# Point defects in crystals that contain cadmium and their calculated change in volume per atom, substitution energy and distance to the site's neighbours

For 8 point defects in crystals that contain cadmium, the table gives the change in volume per atom, substitution energy and distance to the site's neighbours as obtained from SevenNet-l3i5 calculations carried out with SevenNet 0.13.0.

```
crystal	crystal structure	defect	change in volume (%)	substitution energy (eV)	mean distance to neighbours (Å)
Zn2CdTe3	P6_3mc	In-doped, cell of 36 atoms	1.327	0.270	2.87
CdCu2SiS4	Pmn2_1	Ga-doped, cell of 32 atoms	1.296	0.201	2.30
Cd6SeS5	P3m1	Bi-doped, cell of 36 atoms	1.271	1.166	2.81
ZnCdSi2As4	I-4	Tl-doped, cell of 40 atoms	0.445	0.569	2.73
Mg2Cd3Te5	R3m	Hg-doped, cell of 30 atoms	0.175	0.641	2.88
Mg2ZnCdO4	P3m1	N-doped, cell of 32 atoms	-0.179	4.050	2.04
Li2CdPb	Heusler	Al-doped, cell of 32 atoms	-0.739	0.537	2.96
CdHg2S3	P3m1	Li-doped, cell of 24 atoms	-1.535	-0.582	2.47
```

If the crystals are sorted by distance to the site's neighbours, their change in volume per atom shows no clear pattern. In distance to the site's neighbours, In-doped Zn2CdTe3 and Hg-doped Mg2Cd3Te5 hardly differ (2.87 Å against 2.88 Å). In change in volume per atom, however, they are well apart, at 1.327 % and 0.175 %. The largest distance to the site's neighbours in the table belongs to Al-doped Li2CdPb (2.96 Å), the smallest to N-doped Mg2ZnCdO4 (2.04 Å). The defect energies refer to atoms exchanged with the pure elements, and the defects themselves are neutral.